**Elastic constant C12, electronic permittivity and effective hole mass across crystals that contain oxygen**

Below you'll find 6 crystals that contain oxygen with their elastic constant C12, electronic permittivity and effective hole mass. These are calculated values. The method was PBEsol, run in VASP 6.6.1.

| crystal | C12 (GPa) | electronic relative permittivity | hole mass (mₑ) |
|---|---|---|---|
| HfGeO4 (I-4m2) | 103.3 | 4.2 | 3.711 |
| Zn2Al3InO8 (R-3m) | 112.0 | 3.8 | 1.764 |
| GeO2 (rutile) | 172.1 | 4.4 | 1.262 |
| NaScO2 (R-3m) | 70.0 | 3.9 | 0.963 |
| Sr3SeO2 (P-3m1) | 47.0 | 4.9 | 0.583 |
| GaWBiO6 (P312) | 129.4 | 6.5 | 0.559 |

Crystals with a higher electronic permittivity mostly have a smaller effective hole mass. It is a tendency, not a strict rule. HfGeO4 is one case that doesn't fit. Its electronic permittivity of 4.2 is higher than the 3.8 of Zn2Al3InO8. Its effective hole mass of 3.711 mₑ is larger than the 1.764 mₑ of Zn2Al3InO8.